### Calculated formation energy, density of states near the Fermi level and density for crystals that contain titanium

Below are formation energy, density of states near the Fermi level and density for 15 crystals that contain titanium. All numbers come from PBEsol calculations run in VASP.

```
crystal     structure  formation energy (eV/atom)  DOS within 0.2 eV of the Fermi level (states/eV per atom)  density (g/cm³)
TiTaRe2          Pmmm                      -0.276                                                       0.49             16.3
Ti3GaN4          P3m1                      -1.212                                                       0.60              4.7
LaTiAl2O6      P4/mmm                      -2.896                                                       0.25              5.6
TiNbSi2Ge2       F222                      -0.555                                                       0.28              6.4
Ti2PtSi2       P4/mbm                      -0.968                                                       0.62              8.0
BaTiCuO4         I4mm                      -2.042                                                       0.09              5.9
TiPd3          I4/mmm                      -0.630                                                       0.55             10.5
HfTiAg3          P4mm                      -0.056                                                       0.50             10.5
TiVMnRu          P4mm                      -0.453                                                       0.30              8.3
HfTiTaSi6          P2                      -0.614                                                       0.28              7.3
Ti3Mo2N5         Immm                      -1.318                                                       0.41              7.1
LaMgTiO4         I4mm                      -2.685                                                       0.25              5.4
HfTiC2           Pmmn                      -0.927                                                       0.15              9.4
Sr2TiReO6       Fm-3m                      -2.719                                                       0.42              6.9
TiMoGe            R3m                       0.026                                                       0.90              7.4
```

A higher formation energy tends to come with a higher density in this set. TiMoGe and TiPd3 go against this: TiMoGe has the higher formation energy (0.026 eV/atom against -0.630 eV/atom), yet its density is lower, 7.4 g/cm³ against 10.5 g/cm³.

The 4 crystals that contain oxygen have a mean density of 6.0 g/cm³. The others average 8.7 g/cm³. The density ranges from 4.7 g/cm³ for Ti3GaN4 to 16.3 g/cm³ for TiTaRe2. Caution: being calculated does not mean a crystal can be made. Some in this list exist only on paper.